Volume per atom and density of crystals that contain hafnium

The table lists the volume per atom and density of 12 crystals that contain hafnium. All values were calculated with PBE+D3(BJ) in GPAW 26.7.0.

<table>
<tr><th>crystal</th><th>volume per atom (Å³)</th><th>density (g/cm³)</th></tr>
<tr><td>Hf3V2Te4Se6 (P3m1)</td><td>24.0</td><td>7.49</td></tr>
<tr><td>Hf3TeSe5 (P3m1)</td><td>24.9</td><td>7.83</td></tr>
<tr><td>HfSnTe3S (Pm)</td><td>29.1</td><td>6.78</td></tr>
<tr><td>HfMoTe2S2 (P3m1)</td><td>22.4</td><td>7.32</td></tr>
<tr><td>Hf2PS2Cl (Pm)</td><td>21.9</td><td>6.15</td></tr>
<tr><td>HfS2 (P6_3/mmc)</td><td>21.4</td><td>6.27</td></tr>
<tr><td>HfWTeS3 (P-6m2)</td><td>20.3</td><td>7.98</td></tr>
<tr><td>HfW2SnS8 (Pmm2)</td><td>19.8</td><td>6.45</td></tr>
<tr><td>HfSnS4 (P3m1)</td><td>22.3</td><td>5.29</td></tr>
<tr><td>ZrHfTaS6 (Cm)</td><td>20.4</td><td>5.80</td></tr>
<tr><td>HfSn3SeS7 (Pm)</td><td>22.8</td><td>5.10</td></tr>
<tr><td>HfTiSn3Se5S5 (P3m1)</td><td>22.9</td><td>5.49</td></tr>
</table>

Among these crystals, the volume per atom of HfSnTe3S is largest, at 29.1 Å³. The volume per atom of HfW2SnS8 is smallest, at 19.8 Å³. In this table, the volume per atom says little about the density.

Each density in this data set is mean atomic mass divided by volume per atom. Masses are in u and volumes in Å³. Multiplying by 1.6605 gives g/cm³. The volume per atom is almost equal for HfMoTe2S2 and HfSnS4, at 22.4 Å³ and 22.3 Å³. The density is not: 7.32 g/cm³ for HfMoTe2S2, 5.29 g/cm³ for HfSnS4.